Listed are 12 crystals of space group P6/mmm with their density and volume per atom, all calculated with PBE as implemented in the unnamed plane-wave code.

| crystal | density (g/cm³) | volume per atom (Å³) |
|---|---|---|
| LiSb2 | 5.32 | 26.0 |
| WC | 11.60 | 14.0 |
| Cs2W3Sn | 4.83 | 53.6 |
| InTe4 | 4.67 | 44.5 |
| Zr2TiS4 | 3.84 | 22.1 |
| Ba2B5 | 4.31 | 18.1 |
| Ba | 3.67 | 62.2 |
| PdGe2 | 7.62 | 18.3 |
| W2F3 | 9.79 | 14.4 |
| W5B | 16.75 | 15.4 |
| BiTe4 | 5.53 | 43.2 |
| PTe2 | 6.35 | 24.9 |

- A larger volume per atom generally goes with a lower density across these crystals.
- The tendency does not hold for BiTe4 and Ba2B5. With a larger volume per atom (43.2 Å³ against 18.1 Å³), BiTe4 still has a higher density (5.53 g/cm³ against 4.31 g/cm³).
- BiTe4 is denser than Ba2B5 although it has the larger volume per atom. Its atoms are heavier on average, 143.9 u against 47.0 u, and since density is mean atomic mass divided by volume per atom, this accounts for the difference.
- The volume per atom of Ba, 62.2 Å³, is the largest volume per atom listed, while that of WC, 14.0 Å³, is the smallest volume per atom.